For 14 crystals that contain scandium, the band gap and effective hole mass were calculated in VASP at the AM05 level and are listed in the table. All calculations start from structures relaxed with PBE. Only the mean atomic mass is not a calculated value. It is derived from the formula.

| crystal | structure | mean atomic mass (u) | band gap (eV) | hole mass (mₑ) |
|---|---|---|---|---|
| YSc6InN8 | C2/m | 36.6 | 0.348 | 0.379 |
| ScAl2In3N6 | P31m | 44.0 | 1.265 | 0.555 |
| Sc5AlN6 | P31m | 28.0 | 0.669 | 0.373 |
| Y3Sc2Al6InN12 | P31m | 33.4 | 2.010 | 1.094 |
| Sc2Si3N4O3 | P-42_1m | 23.2 | 2.343 | 1.886 |
| ScInN2 | R-3m | 46.9 | 1.794 | 0.410 |
| Cs2KScH6 | Fm-3m | 35.6 | 2.719 | 1.121 |
| YScAl2O6 | Imm2 | 28.4 | 3.795 | 1.157 |
| CsRbKScH6 | F-43m | 30.8 | 2.768 | 1.259 |
| LaY2ScO6 | R3 | 45.8 | 4.292 | 1.671 |
| YScInN3 | I4mm | 48.5 | 0.607 | 0.367 |
| Y3ScAl6In2N12 | P31m | 36.3 | 1.832 | 1.243 |
| ScAlO3 | R3c | 24.0 | 4.670 | 1.095 |
| ScPb2SbO6 | Imm2 | 67.7 | 2.799 | 0.736 |

At the two ends of the effective hole mass range are Sc2Si3N4O3, with 1.886 mₑ, and YScInN3, with 0.367 mₑ. Sorting by effective hole mass roughly sorts by band gap too: a larger effective hole mass mostly goes with a larger band gap.

The tendency does not hold for Sc2Si3N4O3 and ScAlO3. With an effective hole mass of 1.886 mₑ against 1.095 mₑ, Sc2Si3N4O3 still has a band gap of 2.343 eV, which is smaller than the 4.670 eV of ScAlO3. A further case is Y3ScAl6In2N12 against ScPb2SbO6: effective hole mass of 1.243 mₑ for Y3ScAl6In2N12 and 0.736 mₑ for ScPb2SbO6, so Y3ScAl6In2N12 has the larger effective hole mass, whereas the band gap of Y3ScAl6In2N12 is smaller (1.832 eV against 2.799 eV). The 5 crystals that contain oxygen have a mean effective hole mass of 1.309 mₑ, the others one of 0.756 mₑ. Y3Sc2Al6InN12 and ScAlO3 are almost equal in effective hole mass, 1.094 mₑ and 1.095 mₑ, while the band gap is 2.010 eV for Y3Sc2Al6InN12 and 4.670 eV for ScAlO3.